The table holds 16 crystals of three elements. It lists their isotopically pure lattice thermal conductivity at 300 K and minimum optical phonon frequency. The unnamed code was used to compute these with PBEsol.

| crystal | structure | lattice thermal conductivity at 300 K, single isotopes (W/(m K)) | min. optical phonon at Γ (cm⁻¹) |
|---|---|---|---|
| Ga3Sb2As | Imm2 | 19 | 53.83 |
| Zn3CdO4 | Pmm2 | 16 | 64.91 |
| Al3Sb2P | Imm2 | 30 | 61.45 |
| Mg2Cd3Te5 | R3m | 5 | 21.32 |
| ScGa5N6 | P3m1 | 100 | 58.80 |
| Ga4SbAs3 | Amm2 | 21 | 44.66 |
| AlGa3Sb4 | P3m1 | 24 | 34.94 |
| AlGa3P4 | P3m1 | 60 | 62.93 |
| GaIn6As7 | R3m | 14 | 24.80 |
| Ga3In2P5 | I-4m2 | 42 | 57.30 |
| LaVO4 | I4_1/amd | 8 | 82.39 |
| HgCdTe2 | P3m1 | 2 | 22.24 |
| Cu3SbSe4 | I-42m | 5 | 58.65 |
| AlIn4Sb5 | R3m | 10 | 25.15 |
| ScVO4 | I4_1/amd | 4 | 100.01 |
| AlInP2 | Pmn2_1 | 27 | 53.11 |

Knowing the isotopically pure lattice thermal conductivity at 300 K does not help to predict the minimum optical phonon frequency for these crystals.